### Volume per atom, elastic constant C44 and Poisson's ratio of crystals of space group P4/mmm

Using UPET, the volume per atom, elastic constant C44 and Poisson's ratio were calculated at the PET-OMat-S level for 8 crystals of space group P4/mmm, and the values are summarised in the following table.

\begin{tabular}{lrrr}
\hline
crystal & volume per atom (Å³) & C44 (GPa) & Poisson's ratio \\
\hline
CoNiSn2 & 15.96 & 6 & 0.463 \\
LaTiSO2 & 15.38 & 14 & 0.348 \\
Al2SbAs & 21.36 & 8 & 0.357 \\
Al3Co2Ir & 12.35 & 129 & 0.259 \\
HfTaRu4Si4 & 15.27 & 51 & 0.357 \\
MnFeW2 & 13.56 & 104 & 0.388 \\
Ti2AlRu & 15.36 & 73 & 0.357 \\
NbZnNi2 & 13.23 & 108 & 0.314 \\
\hline
\end{tabular}

Of the crystals considered, Al2SbAs has the largest volume per atom, at 21.36 Å³, whereas Al3Co2Ir, at 12.35 Å³, has the smallest. A higher elastic constant C44 is, on the whole, accompanied by a smaller volume per atom. The comparison of Al2SbAs with CoNiSn2 runs counter to this trend. Although Al2SbAs has the higher elastic constant C44 of the two (8 GPa against 6 GPa), its volume per atom is larger (21.36 Å³ against 15.96 Å³).